We look at the lattice parameters c of 14 crystals of space group P3m1 that contain bromine. The numbers are calculated, not measured. The method is PBE, and the program is Quantum ESPRESSO. The mean atomic mass is not a calculated result. It follows directly from the formula.

| crystal | mean atomic mass (u) | c (Å) |
|---|---|---|
| Cs2ZnCdBr3Cl3 | 79.0 | 6.623 |
| MgHgAsBr | 94.9 | 7.230 |
| CoHgAsBr | 103.6 | 8.217 |
| Hg2PBr | 128.0 | 7.437 |
| NaAu2Br2Cl | 102.0 | 9.521 |
| Pb2SbBr | 154.0 | 8.579 |
| Mg2PBr | 39.9 | 6.807 |
| ZnHgBiBr | 138.7 | 7.445 |
| Cs3SbAsBr9 | 93.9 | 9.791 |
| Na2LiBr2Cl | 41.4 | 10.046 |
| Hg2AsBr | 139.0 | 7.561 |
| ZnHgAsBr | 105.2 | 7.343 |
| Hg2BiBr | 172.5 | 7.844 |
| NiHgAsBr | 103.5 | 7.935 |

In this table, knowing the mean atomic mass of a crystal tells us little about its lattice parameter c.